Computed electron affinity and minimum direct gap for films with (010) faces that contain nitrogen

We calculated the electron affinity and minimum direct gap of 16 films with (010) faces that contain nitrogen with PBEsol, running the calculations in Quantum ESPRESSO 7.5. The table gathers the results.

| crystal | crystal structure | film | electron affinity (eV) | minimum direct gap (eV) |
|---|---|---|---|---|
| Al2GaN3(010) | Imm2 | 14.1 Å | 3.37 | 2.52 |
| Mg2Be4P3N(010) | Cm | 3.5 Å | 3.02 | 2.44 |
| CaMgC2N4(010) | C2/m | 8.6 Å | 1.62 | 3.16 |
| TiSiN2O(010) | Cc | 5.8 Å | 3.28 | 1.98 |
| AlBN2(010) | Cm | 6.7 Å | 2.86 | 2.06 |
| Sc2Al4Ga3N9(010) | – | 14 Å, Sc at the surface | 1.95 | 1.52 |
| Sc3In2N5(010) | Immm | 4.5 Å | 2.57 | 1.44 |
| Sc3AlInN5(010) | Imm2 | 4.5 Å | 2.89 | 1.12 |
| Ga3InN4(010) | Cm | 4.9 Å | 4.61 | 0.88 |
| YScN2(010) | C2/m | 9.9 Å | 2.59 | 0.68 |
| Ga3AlN4(010) | Cm | 7.9 Å | 3.86 | 1.96 |
| ZnSiN2(010) | Pna2_1 | 6.2 Å | 3.71 | 2.73 |
| Ga2AsN(010) | Cm | 5.3 Å | 4.20 | 1.37 |
| B4PN3(010) | Cm | 4.1 Å | 4.59 | 1.65 |
| TaNO(010) | P2_1/c | 10.1 Å | 2.53 | 0.66 |
| Y2ScAlN4(010) | C2/m | 8.1 Å | 2.47 | 0.62 |

Of all the crystals listed, Ga3InN4(010) has the largest electron affinity and CaMgC2N4(010) the smallest electron affinity, with 4.61 eV and 1.62 eV. The electron affinity and the minimum direct gap do not follow each other in any clear way across these crystals. The 5 crystals that contain scandium have a mean electron affinity of 2.49 eV. For the others the mean is 3.42 eV.